### Substitution energy and maximum gap near the Fermi level calculated for point defects in crystals that contain carbon

Listed below are the substitution energy and maximum gap near the Fermi level of 16 point defects in crystals that contain carbon. The values were calculated with the unnamed plane-wave code at the r2SCAN level.

```
crystal   crystal structure                                                                 defect  substitution energy (eV)  max. gap near the Fermi level (eV)
In2CS                  P3m1     Ti-doped, +1% biaxial strain in the (0001) plane, cell of 36 atoms                    -1.061                                0.23
Si5SnC6                P3m1                                              P-doped, cell of 48 atoms                     2.234                                0.42
ZrSiC2                 P3m1                                              B-doped, cell of 48 atoms                     1.414                                0.45
HfSiC2                   Cm  Nb-doped, −1.5% biaxial strain in the (11-20) plane, cell of 32 atoms                     0.721                                0.89
SiC                  P6_3mc                                             Mo-doped, cell of 48 atoms                     3.971                                0.93
CaC2                   C2/m                                             Si-doped, cell of 72 atoms                     2.549                                1.37
Ge3C5                 P-43m                                              B-doped, cell of 64 atoms                    -0.002                                1.39
BC2N                 P222_1     P-doped, −0.8% biaxial strain in the (010) plane, cell of 32 atoms                     4.230                                1.70
Al4SeC2S                I-4                                             Cl-doped, cell of 64 atoms                     0.946                                1.84
CsAgC2             P4_2/mmc                                             Si-doped, cell of 32 atoms                     1.887                                1.85
HfSi4C5                 I-4                                              N-doped, cell of 40 atoms                    -0.377                                2.00
MgCN2              P6_3/mmc                                             Au-doped, cell of 72 atoms                     6.380                                2.06
CdCN2                  R-3m                                             Zn-doped, cell of 32 atoms                    -0.085                                2.61
ZnCN2                 I-42d                                             As-doped, cell of 32 atoms                     2.299                                3.05
CN                     Pnnm                                              B-doped, cell of 32 atoms                    -1.939                                3.63
CaZnC2O6                R-3                                             Ga-doped, cell of 40 atoms                     2.900                                4.22
```

The substitution energy and the maximum gap near the Fermi level of the listed crystals do not appear to be correlated in any clear way. The maximum gaps near the Fermi level range from 0.23 eV for Ti-doped In2CS to 4.22 eV for Ga-doped CaZnC2O6. For the 5 crystals that contain silicon, the maximum gap near the Fermi level averages 0.94 eV, against 2.18 eV for all other entries.